We calculated change in volume per atom and density of states near the Fermi level for 14 point defects in crystals that contain silicon. The method was PBEsol, and the program was the unnamed code.

```
crystal     crystal structure                      defect  change in volume (%)  DOS within 0.4 eV of the Fermi level (states/eV per atom)
W3MoSi8                  P2/m  Mn-doped, cell of 24 atoms                 −1.56                                                       0.18
Co2PdSi6                P-3m1  Cu-doped, cell of 36 atoms                 −1.05                                                       0.25
Hf2Ni2Si3                Cmcm  As-doped, cell of 28 atoms                  0.68                                                       0.43
Si3C                      R3m                     11.1% B                  1.55                                                       0.21
Pd2Pt2SiGe                 Cm  Ni-doped, cell of 36 atoms                 −0.30                                                       0.40
Hf3Co2Si3                Cmcm                    8.33% Ti                 −0.73                                                       0.73
Co3Si                P6_3/mmc  Ni-doped, cell of 24 atoms                  0.19                                                       1.33
YSi2                 I4_1/amd  Zr-doped, cell of 30 atoms                 −1.11                                                       0.42
PtSi                     Pnma                      25% Cu                 −2.59                                                       0.28
Pt2Si                  I4/mmm                    12.5% Zn                  0.70                                                       0.33
Ta3NiSi4                   Pm                    6.25% As                  0.71                                                       0.46
CoNi3Si8                 Cmmm  Ag-doped, cell of 24 atoms                  4.54                                                       0.26
NbSi2                  P6_422                    16.7% Cr                 −2.86                                                       0.37
Si2GeSn                  P3m1                    11.1% Mg                 −1.15                                                       0.15
```

For the change in volume per atom, NbSi2 with 16.7% Cr marks the low end of the table and Ag-doped CoNi3Si8 the high end. Knowing the density of states near the Fermi level of a crystal here says little about its change in volume per atom. The mean change in volume per atom is 1.98 % among the 3 crystals that contain nickel. It is −0.81 % among the others.